Point defects in crystals that contain carbon and their change in volume per atom and maximum gap near the Fermi level

Below you'll find 8 point defects in crystals that contain carbon with their change in volume per atom and maximum gap near the Fermi level. These are calculated values. The method was r2SCAN+D3(BJ)-ATM, run in the unnamed plane-wave code.

\begin{tabular}{lrrrr}
\hline
crystal & crystal structure & defect & change in volume (\%) & max. gap near the Fermi level (eV) \\
\hline
Sc4C3 & I-43d & Sb-doped, cell of 28 atoms & 8.59 & 0.43 \\
SiC & R3m & 14.3\% Sb & 7.25 & 1.00 \\
Si5GeC4 & I-4 & In-doped, cell of 40 atoms & 2.37 & 1.12 \\
Si7SnC8 & F-43m & 3.12\% As & 2.13 & 1.44 \\
CuBC4N4 & P-43m & Se-doped, cell of 40 atoms & 3.58 & 1.51 \\
CsCuC2 & P4\_2/mmc & N-doped, cell of 32 atoms & -1.07 & 1.55 \\
LaCO & C2/m & P-doped, cell of 24 atoms & 2.46 & 1.55 \\
GeC & P3m1 & B-doped, cell of 40 atoms & 0.85 & 1.81 \\
\hline
\end{tabular}

Crystals with a larger maximum gap near the Fermi level mostly have a smaller change in volume per atom. It is a tendency, not a strict rule. Against this, Se-doped CuBC4N4 has a larger maximum gap near the Fermi level than In-doped Si5GeC4 (1.51 eV against 1.12 eV). Its change in volume per atom, 3.58 %, is larger than that of In-doped Si5GeC4, 2.37 %. B-doped GeC has the largest maximum gap near the Fermi level in the table, at 1.81 eV. Sb-doped Sc4C3 has the smallest, at 0.43 eV.